The mean nearest-neighbour distance, formation energy and effective electron mass of crystals that contain aluminium as calculated

Calculations with PBE+D3(BJ) in CP2K supply the mean nearest-neighbour distance, formation energy and effective electron mass of 16 crystals that contain aluminium, and the table collects the results.

| crystal | structure | mean nearest-neighbour distance (Å) | formation energy (eV/atom) | electron mass (mₑ) |
|---|---|---|---|---|
| Al5Sb4As | R3m | 2.602 | −0.1472 | 0.12 |
| Al4Sb3As | P-43m | 2.564 | −0.1449 | 0.17 |
| Al4Sb3P | P-43m | 2.516 | −0.1681 | 0.20 |
| Al3InSbAs3 | Ima2 | 2.515 | −0.2605 | 0.09 |
| AlGa2As3 | C222_1 | 2.459 | −0.3506 | 0.05 |
| LiAlBr2Cl2 | Cm | 2.412 | −1.6204 | 0.43 |
| AlGa2In2P5 | R3m | 2.398 | −0.3632 | 0.10 |
| AlAuBr2Cl2 | Cm | 2.368 | −0.9246 | 0.25 |
| SrAl2B2Se7 | R32 | 2.130 | −0.5050 | 0.75 |
| SrAl2B2S7 | R32 | 1.991 | −0.9517 | 1.02 |
| AlGaIn2O6 | R3 | 1.977 | −1.9764 | 0.21 |
| Al2GaInO6 | R3 | 1.917 | −2.3644 | 0.30 |
| Al3InN4 | P3m1 | 1.913 | −1.0611 | 0.30 |
| AlN | wurtzite | 1.887 | −1.5527 | 0.31 |
| AlBN2 | P-6m2 | 1.654 | −0.4271 | 0.77 |
| AlPO4 | P3_221 | 1.578 | −2.5920 | 0.52 |

If we order the crystals by mean nearest-neighbour distance, we see that those with a larger mean nearest-neighbour distance mostly have a smaller effective electron mass, though not in every case. A counterexample is provided by LiAlBr2Cl2, whose mean nearest-neighbour distance of 2.412 Å is larger than the 1.977 Å of AlGaIn2O6, while its effective electron mass (0.43 mₑ) is nevertheless larger than the 0.21 mₑ of AlGaIn2O6. A close similarity in mean nearest-neighbour distance does not guarantee one in effective electron mass. SrAl2B2S7 (1.991 Å) and AlGaIn2O6 (1.977 Å) are a case in point, with an effective electron mass of 1.02 mₑ and 0.21 mₑ.